# Crystals of space group C2/m: density of states near the Fermi level, minimum optical phonon frequency and band gap

Listed here are 10 crystals of space group C2/m with their density of states near the Fermi level, minimum optical phonon frequency and band gap, all calculated at the PBEsol level using VASP 6.6.1.

```
crystal	DOS within 0.2 eV of the Fermi level (states/eV per atom)	min. optical phonon at Γ (cm⁻¹)	band gap (eV)
Nb2Mo3	0.57	158	0.00
Li2VMoO4	0.38	-492	0.00
Al7Co	0.46	99	0.00
WAs2	0.39	118	0.00
NbSb2	0.16	94	0.00
Pd2Pt3	1.80	106	0.00
Zr5C2N3	0.28	180	0.00
Zn2Ni3Sn2	0.47	80	0.00
Ag2Pt3	0.84	96	0.00
Al5Ni	0.38	112	0.00
```

Knowing the density of states near the Fermi level of a crystal here says little about its minimum optical phonon frequency. Zr5C2N3 has the highest minimum optical phonon frequency in the table (180 cm⁻¹), and Li2VMoO4 the lowest minimum optical phonon frequency (-492 cm⁻¹).

Negative entries in the phonon table are imaginary frequencies. They show that the structure is not stable as it stands.